The table below gives the Young's modulus and elastic constant C44 of 11 crystals of space group I4/mmm, calculated with PBE in VASP 6.6.1.

```json
[
  {"crystal": "Sc2TeO2", "Young's modulus (GPa)": 108, "C44 (GPa)": 18.47},
  {"crystal": "TiAl3", "Young's modulus (GPa)": 205, "C44 (GPa)": 91.88},
  {"crystal": "Hf2TiC3", "Young's modulus (GPa)": 425, "C44 (GPa)": 163.35},
  {"crystal": "Sc2GaN3", "Young's modulus (GPa)": 326, "C44 (GPa)": 151.09},
  {"crystal": "K5Ca2P3", "Young's modulus (GPa)": 35, "C44 (GPa)": 11.95},
  {"crystal": "PtBi2", "Young's modulus (GPa)": 39, "C44 (GPa)": 15.06},
  {"crystal": "Y2Sc3N5", "Young's modulus (GPa)": 321, "C44 (GPa)": 139.94},
  {"crystal": "Al2Pt", "Young's modulus (GPa)": 123, "C44 (GPa)": 92.12},
  {"crystal": "Hf2Zn", "Young's modulus (GPa)": 144, "C44 (GPa)": 97.30},
  {"crystal": "HfH2", "Young's modulus (GPa)": 98, "C44 (GPa)": 44.62},
  {"crystal": "Ni2RuSi6", "Young's modulus (GPa)": 126, "C44 (GPa)": 73.10}
]
```

Among these crystals, Hf2TiC3 has the highest Young's modulus (425 GPa) and K5Ca2P3 the lowest (35 GPa). On the whole, the elastic constant C44 and the Young's modulus rise together: a higher elastic constant C44 mostly goes with a higher Young's modulus. For Al2Pt and TiAl3, the relation is reversed. The elastic constant C44 of Al2Pt is higher (92.12 GPa against 91.88 GPa), but its Young's modulus is lower (123 GPa against 205 GPa).